The values in the following table are the maximum gap near the Fermi level and substitution energy of 9 zinc-doped crystals. I obtained them from PBEsol calculations carried out in Quantum ESPRESSO 7.5.

| crystal | crystal structure | defect | max. gap near the Fermi level (eV) | substitution energy (eV) |
|---|---|---|---|---|
| Ga2InN3 | P6_3mc | Zn-doped, cell of 36 atoms | 0.583 | 0.710 |
| AlGa2As2P | I-4m2 | Zn-doped, cell of 30 atoms | 1.184 | 1.146 |
| Ga5InP6 | Pmm2 | Zn-doped, cell of 24 atoms | 1.129 | 0.878 |
| Al3Ga2AsP4 | R3m | Zn-doped, cell of 30 atoms | 1.282 | 1.339 |
| Al3GaIn2N6 | Cm | Zn-doped, cell of 36 atoms | 1.704 | 1.196 |
| Al2GaN3 | P3m1 | Zn-doped, cell of 48 atoms | 2.962 | 4.468 |
| GaAlP2 | P3m1 | Zn-doped, cell of 36 atoms | 1.330 | 1.398 |
| GaAl3N4 | P-43m | Zn-doped, cell of 32 atoms | 3.035 | 4.382 |
| Na3Sb | P6_3/mmc | Zn-doped, cell of 24 atoms | 0.278 | 1.385 |

The highest substitution energy in the table belongs to Zn-doped Al2GaN3 (4.468 eV), the lowest to Zn-doped Ga2InN3 (0.710 eV). A larger maximum gap near the Fermi level mostly goes with a higher substitution energy in this table.

Zn-doped AlGa2As2P has a larger maximum gap near the Fermi level than Zn-doped Na3Sb (1.184 eV against 0.278 eV), yet its substitution energy is lower: 1.146 eV against 1.385 eV. The 4 crystals that contain nitrogen have a mean substitution energy of 2.689 eV. The others average 1.229 eV. I treat the defects as neutral and take their energies for atoms exchanged with the pure elements.